Listed below are 10 hafnium-doped crystals that contain oxygen. Their maximum gap near the Fermi level and substitution energy were calculated in CP2K with PBE.

```
crystal    crystal structure                      defect  max. gap near the Fermi level (eV)  substitution energy (eV)
SrZrO3                  Imma  Hf-doped, cell of 30 atoms                                 3.6                      -0.7
LiNbO3                   R3c  Hf-doped, cell of 40 atoms                                 3.4                       0.0
TaNbB2O8               I-4m2  Hf-doped, cell of 48 atoms                                 2.9                       0.3
BaTiO3                   R3m  Hf-doped, cell of 35 atoms                                 2.5                      -1.5
KLaTi2O6                Amm2  Hf-doped, cell of 30 atoms                                 2.3                      -1.4
TiO2                P4_2/mnm  Hf-doped, cell of 24 atoms                                 2.0                      -1.6
SrSnO3      cubic perovskite  Hf-doped, cell of 40 atoms                                 1.6                      -7.1
TiGe2SnO6                R3m  Hf-doped, cell of 40 atoms                                 1.5                      -1.8
K2NbSbO6               Fm-3m  Hf-doped, cell of 40 atoms                                 1.3                      -0.8
NbMnO4                  Cmmm  Hf-doped, cell of 24 atoms                                 0.2                      -5.2
```

Maximum gap near the Fermi level is largest for Hf-doped SrZrO3 (3.6 eV) and smallest for Hf-doped NbMnO4 (0.2 eV). Maximum gap near the Fermi level and substitution energy tend to rise together in this table. Against the trend, Hf-doped TiO2 has a larger maximum gap near the Fermi level than Hf-doped K2NbSbO6, 2.0 eV against 1.3 eV, while its substitution energy of -1.6 eV is lower than the -0.8 eV of Hf-doped K2NbSbO6.